I computed the net spin moment per atom and work function for 16 films with (001) faces with LDA, using VASP, and collect the results in the following table. All structures were first relaxed with PBEsol, and I used them as they were.

```
crystal         crystal structure                     film  net moment per atom (μB)  work function (eV)
Fe4Co(001)                 I4/mmm                    7.0 Å                       2.5                 4.3
Co(001)                       fcc                   19.1 Å                       1.6                 5.1
Co2Rh(001)                   Immm                   15.4 Å                       1.2                 4.8
Al3Fe4(001)                     –  10 Å, Al at the surface                       1.0                 3.9
MnGe(001)                   P2_13                    7.0 Å                       0.9                 4.6
MnB(001)                     Pnma                    6.1 Å                       0.7                 5.1
RbFeS2(001)                  C2/c                    4.8 Å                       0.7                 4.7
AlCoRu(001)                  Cmcm                   10.6 Å                       0.6                 5.0
CoCu2(001)                 I4/mmm                    5.5 Å                       0.5                 5.1
NiPd3(001)                   C2/c                    4.4 Å                       0.5                 5.6
Ni4Pd2Pt3(001)                  –  12 Å, Pd at the surface                       0.4                 5.3
Ni2Rh3(001)                     –   9 Å, Ni at the surface                       0.3                 5.1
V(001)                        bcc                    5.9 Å                       0.3                 4.0
AlCoCu3(001)                    –  10 Å, Co at the surface                       0.2                 4.9
HfVO4(001)                   P2_1                   14.9 Å                       0.2                 3.0
HfTiZn(001)                     –  11 Å, Hf at the surface                       0.0                 4.5
```

The work function and the net spin moment per atom do not appear to be related in any clear way here. Of the crystals in the table, 3 contain iron. Their mean net spin moment per atom is 1.4 μB, against 0.6 μB for the remaining ones.